## Calculated minimum direct gaps for crystals of three elements

The 18 crystals of three elements in this table are compared by minimum direct gaps. The calculations used PBE0 and were run in VASP. Structural relaxation preceded the calculations and was done with HSE06. The mean atomic mass is not a calculated result. It follows directly from the chemical formula.

```
crystal           minimum direct gap (eV)  mean atomic mass (u)
TiSiO4 (I-4)                         6.95                    23
Ca2MgO3 (P-3m1)                      6.64                    25
CaTiO3 (I4/mcm)                      4.58                    27
SiGeO4 (I-4)                         7.59                    27
Zn2SiO4 (Cmmm)                       4.55                    32
MgZn2O3 (P-3m1)                      4.38                    34
AlGa2N3 (P3m1)                       4.52                    35
Zn2SnO4 (Cmmm)                       3.28                    45
GaCuS2 (I-42d)                       2.86                    49
W3MoO12 (I4mm)                       2.18                    52
Ag2MoO4 (spinel)                     4.37                    54
Ba2MgO3 (P-3m1)                      4.45                    58
LiAsSe2 (R3m)                        2.41                    60
GaCuSe2 (I-42d)                      1.97                    73
Au2MoO4 (spinel)                     2.70                    79
AgAsSe2 (R3m)                        1.71                    85
InAgSe2 (I-42d)                      1.57                    95
GaCuTe2 (I-42d)                      1.91                    97
```

SiGeO4 has the largest minimum direct gap in the table (7.59 eV). The smallest minimum direct gap is found for InAgSe2 (1.57 eV). As a rule, a higher mean atomic mass goes with a smaller minimum direct gap, though not in every case. The tendency does not hold for Ba2MgO3 and Zn2SnO4. The mean atomic mass of Ba2MgO3, 58 u, is higher than that of Zn2SnO4, 45 u, but its minimum direct gap, 4.45 eV, is larger than the 3.28 eV of Zn2SnO4. The members of the series GaCuS2 2.86 eV, GaCuSe2 1.97 eV, GaCuTe2 1.91 eV differ in a single element, taken from successive periods of one group. The minimum direct gap drops from each member to the next. Among the 3 crystals that contain silicon, the minimum direct gap averages 6.36 eV, and among the others it averages 3.30 eV.